**Defect formation energy and density of states near the Fermi level of point defects in crystals that contain nitrogen**

Below, 7 point defects in crystals that contain nitrogen are listed together with their defect formation energy and density of states near the Fermi level. All values were obtained from calculations with PBE in Quantum ESPRESSO.

| crystal | crystal structure | defect | defect formation energy (eV) | DOS within 0.4 eV of the Fermi level (states/eV per atom) |
|---|---|---|---|---|
| NbMoCN | P3m1 | N vacancy, cell of 35 atoms | 2.65 | 0.40 |
| TaMoN2 | P3m1 | Mo vacancy (site 2 of 2), cell of 31 atoms | 0.61 | 0.35 |
| Ta5MoN6 | P-31m | Mo-on-Ta antisite (site 2 of 3), cell of 36 atoms | 0.99 | 0.34 |
| ScTiN2 | Pmmn | N vacancy (next to 4 Sc and 2 Ti), cell of 31 atoms | 3.22 | 0.32 |
| HfTaN2 | P-6m2 | Hf vacancy, cell of 35 atoms | 1.05 | 0.29 |
| ZrHfCN | R3m | Hf vacancy, cell of 27 atoms | 5.33 | 0.17 |
| Al3PN2 | P3m1 | Li interstitial, cell of 25 atoms | 0.53 | 0.13 |

Within this set, the defect formation energy gives no clear indication of the density of states near the Fermi level. A mean defect formation energy of 0.88 eV is found for the 3 crystals that contain tantalum. The others average 2.93 eV. Defect energies are stated for neutral defects, with atoms exchanged with the pure elements.